Point defects in crystals that contain carbon, density of states near the Fermi level and distance to the site's neighbours

Below are density of states near the Fermi level and distance to the site's neighbours for 7 point defects in crystals that contain carbon. The values were computed with PBEsol, using VASP 6.6.1.

| crystal | crystal structure | defect | DOS within 0.4 eV of the Fermi level (states/eV per atom) | mean distance to neighbours (Å) |
|---|---|---|---|---|
| Ti3WC4 | R-3m | 8.33% V | 0.321 | 2.11 |
| Ti2NbAs2C | P3m1 | Bi-doped, cell of 24 atoms | 0.608 | 2.88 |
| NbC | rock salt | 12.5% N | 0.324 | 2.29 |
| ZrC | rock salt | 25% Ta | 0.221 | 2.30 |
| TaNbCN | Pmm2 | 25% P | 0.364 | 2.46 |
| Zr4Hf3C2N5 | I4mm | 20% O | 0.295 | 2.30 |
| TiTaC2 | R-3m | 25% S | 0.556 | 2.59 |

As a tendency, distance to the site's neighbours is larger in crystals whose density of states near the Fermi level is higher. The tendency does not hold for Ti3WC4 with 8.33% V and ZrC with 25% Ta. Although the density of states near the Fermi level of Ti3WC4 with 8.33% V (0.321 states/eV per atom) is higher than that of ZrC with 25% Ta (0.221 states/eV per atom), its distance to the site's neighbours (2.11 Å) is smaller than that of ZrC with 25% Ta (2.30 Å). The highest density of states near the Fermi level belongs to Bi-doped Ti2NbAs2C, at 0.608 states/eV per atom. The lowest belongs to ZrC with 25% Ta, at 0.221 states/eV per atom.